Table of calculated mean nearest-neighbour distance and band gap for crystals that contain zinc

For 9 crystals that contain zinc, the mean nearest-neighbour distance and band gap given in the table were obtained from r2SCAN calculations performed with the unnamed code.

| crystal | structure | mean nearest-neighbour distance (Å) | band gap (eV) |
|---|---|---|---|
| MgZn3O4 | Pm-3m | 2.127 | 1.88 |
| MgZn2S3 | Cmc2_1 | 2.352 | 3.11 |
| HfZnAu2S4 | I-42m | 2.395 | 1.34 |
| Mg3ZnS4 | Cmmm | 2.573 | 1.80 |
| Zn2Cd2Te3Se | C2 | 2.594 | 1.30 |
| ZnSnSbAs | R3m | 2.601 | 0.15 |
| ZnTe | P6_422 | 2.691 | 0.98 |
| MgZn | Amm2 | 2.843 | 0.00 |
| K4ZnBiAs | R3m | 3.019 | 0.90 |

The mean nearest-neighbour distance tends to decrease as the band gap increases, so that crystals whose band gap is larger mostly show a smaller mean nearest-neighbour distance. This trend does not hold for every pair, however. Of MgZn2S3 and MgZn3O4, MgZn2S3 has the larger band gap (3.11 eV against 1.88 eV), yet its mean nearest-neighbour distance (2.352 Å) is larger than that of MgZn3O4 (2.127 Å). The largest mean nearest-neighbour distance in the table is found for K4ZnBiAs, at 3.019 Å, and the smallest for MgZn3O4, at 2.127 Å.